Computed band gaps of selected crystals that contain indium

Using r2SCAN+D3(BJ) as implemented in the unnamed plane-wave code, the band gaps of 13 crystals that contain indium were calculated. The results are shown below. Before these calculations, the structures were relaxed with r2SCAN. The mean atomic mass is not a result of the calculations but follows directly from the formula.

```
crystal         structure  mean atomic mass (u)  band gap (eV)
ScAl2InO6              Cm                    31            4.0
GaInTeS2               Cc                    75            2.1
Sc2GaIn2N5           C2/m                    46            1.9
YSc2In2N5            C2/m                    48            1.8
AlIn3AsP3              Cm                    67            1.4
Ga3In4AsP6             Cm                    66            1.2
YSc5In2N8             R3m                    41            1.0
Al2GaInSbAs3           Cm                    73            1.0
Al2GaInSbAs3           P1                    73            0.8
GaIn5N6              P31m                    61            0.3
Ga3In3Sb2As2P2       Pmm2                    84            0.2
In5Sb2P3             Imm2                    91            0.0
Ga3InSb2As2          P3m1                    90            0.0
```

Taken as a whole, the table shows a tendency for the band gap to be smaller in crystals whose mean atomic mass is higher. For GaInTeS2 (mean atomic mass 75 u, band gap 2.1 eV) and YSc5In2N8 (mean atomic mass 41 u, band gap 1.0 eV), the tendency fails: the higher mean atomic mass belongs to GaInTeS2, yet its band gap is larger.